Results for crystals of space group P-3m1 that contain carbon: elastic constant C33, Debye temperature and lattice parameter a

This table holds calculated elastic constant C33, Debye temperature and lattice parameter a for 10 crystals of space group P-3m1 that contain carbon, obtained with PET-MAD-S 1.6 in UPET 0.3.1.

\begin{tabular}{lrrr}
\hline
crystal & C33 (GPa) & elastic Debye temperature (K) & a (Å) \\
\hline
Zr3C2 & 186 & 453.76 & 3.35 \\
Hf3CN2 & 372 & 483.32 & 3.23 \\
TaNb2C3 & 353 & 535.58 & 3.17 \\
Ti3Ta3Al2C4 & 289 & 536.89 & 3.09 \\
Nb4Al2CN & 295 & 564.94 & 3.06 \\
Zr3Mo3C2N4 & 563 & 602.95 & 3.10 \\
Nb3Mo3C2N4 & 559 & 656.26 & 2.95 \\
Ti3V3Al2C4 & 314 & 758.43 & 2.99 \\
Ti3CN2 & 432 & 871.51 & 3.02 \\
SiC5 & 988 & 1626.13 & 2.71 \\
\hline
\end{tabular}

Of all entries, the Debye temperature was highest for SiC5 (1626.13 K) and lowest for Zr3C2 (453.76 K). As a tendency, crystals with a higher Debye temperature showed a smaller lattice parameter a. One exception was Ti3CN2: its Debye temperature was higher than that of Nb3Mo3C2N4 (871.51 K against 656.26 K), yet its lattice parameter a was larger (3.02 Å against 2.95 Å).